Crystals of space group P-3m1 that contain selenium: bulk modulus, density, formation energy and mean nearest-neighbour distance

This covers 7 crystals of space group P-3m1 that contain selenium. The bulk modulus, density, formation energy and mean nearest-neighbour distance in the table were all obtained from rev-vdW-DF2 calculations in VASP 6.6.1.

```
crystal    bulk modulus (GPa)  density (g/cm³)  formation energy (eV/atom)  mean nearest-neighbour distance (Å)
Cd3Te2Se                 54.7              7.0                      −0.334                                 2.95
Pb3Te2Se                 44.2              8.1                      −0.450                                 3.18
TaPtSe4                  40.5              8.6                      −0.548                                 2.57
Zr2SeS3                  35.8              4.3                      −1.622                                 2.59
ZrSeS                    35.0              4.7                      −1.361                                 2.61
HfSnSe2S2                34.9              6.0                      −0.930                                 2.64
Zr2Se3S                  34.3              5.1                      −1.452                                 2.64
```

There is a general tendency for the bulk modulus to be higher where the formation energy is higher, with some exceptions. One exception is HfSnSe2S2 compared with Zr2SeS3: the formation energy of HfSnSe2S2 is higher (−0.930 eV/atom against −1.622 eV/atom), but its bulk modulus is lower, at 34.9 GPa against 35.8 GPa. The mean bulk modulus is 35.0 GPa among the 4 crystals that contain sulfur and 46.5 GPa among the remaining ones.